In the table, 7 crystals that contain boron are given with their band gap, volume per atom and density, which were obtained from PBEsol calculations in Quantum ESPRESSO. Unlike the other columns, the mean atomic mass follows directly from the formula.

| crystal | structure | mean atomic mass (u) | band gap (eV) | volume per atom (Å³) | density (g/cm³) |
|---|---|---|---|---|---|
| NaCaBO3 | C2/c | 20.31 | 3.10 | 12.3 | 2.8 |
| Y2GaBN4 | Pm | 39.30 | 1.72 | 11.7 | 5.6 |
| AlB2AsP2 | I-4m2 | 30.91 | 0.44 | 15.0 | 3.4 |
| BAs | R-3m | 42.87 | 0.15 | 13.8 | 5.2 |
| TiV2B6 | R-3m | 23.85 | 0.00 | 7.9 | 5.0 |
| LaScB2O6 | R-3 | 30.15 | 4.77 | 11.7 | 4.3 |
| ScB2C2 | P4/mbm | 18.12 | 0.00 | 8.9 | 3.4 |

- In general, the density is higher where the mean atomic mass is higher.
- This does not hold for every pair. AlB2AsP2 has a higher mean atomic mass than TiV2B6 (30.91 u against 23.85 u), but a lower density (3.4 g/cm³ against 5.0 g/cm³).
- Although the atoms of AlB2AsP2 are heavier on average, AlB2AsP2 has the lower density. The explanation lies in the volume per atom, which is 15.0 Å³ for AlB2AsP2 and 7.9 Å³ for TiV2B6. Density being mass per volume, the extra room more than makes up for the higher mass.
- The highest density in the table is found for Y2GaBN4 (5.6 g/cm³), the lowest for NaCaBO3 (2.8 g/cm³).